## Results for crystals of three elements: mean nearest-neighbour distance and density

The table below lists the mean nearest-neighbour distance and density of 16 crystals of three elements. All values were calculated with PBEsol in SIESTA 5.4.2.

\begin{tabular}{lrr}
\hline
crystal & mean nearest-neighbour distance (Å) & density (g/cm³) \\
\hline
Rb2TeBr6 (Fm-3m) & 2.9695 & 4.17 \\
Ba3SiO (Pm-3m) & 2.8712 & 5.08 \\
ZnIn2Te4 (I-4) & 2.7276 & 5.72 \\
ZrZnSb2 (R3m) & 2.6989 & 5.33 \\
CsZn4As3 (P4/mmm) & 2.6623 & 5.75 \\
LiCuPd2 (Heusler) & 2.5558 & 9.15 \\
LiBiSe3 (R-3c) & 2.5518 & 6.06 \\
NiCu5Sn6 (R-3) & 2.5485 & 8.37 \\
GaAlAs2 (Pmn2\_1) & 2.4642 & 4.42 \\
NiPt3Si4 (Pmc2\_1) & 2.3793 & 11.03 \\
Ti8CN3 (P2/m) & 2.0676 & 4.91 \\
FeNiB2 (Pmc2\_1) & 1.9593 & 7.32 \\
MgFeO3 (R-3) & 1.9003 & 4.49 \\
TaNbO5 (Pmn2\_1) & 1.8877 & 6.07 \\
GaFe2N3 (Imm2) & 1.8436 & 6.17 \\
TaPO5 (C2/c) & 1.6555 & 5.52 \\
\hline
\end{tabular}

In these data, the density and the mean nearest-neighbour distance appear unrelated. The 3 crystals that contain nickel have a mean density of 8.91 g/cm³. The others average 5.60 g/cm³.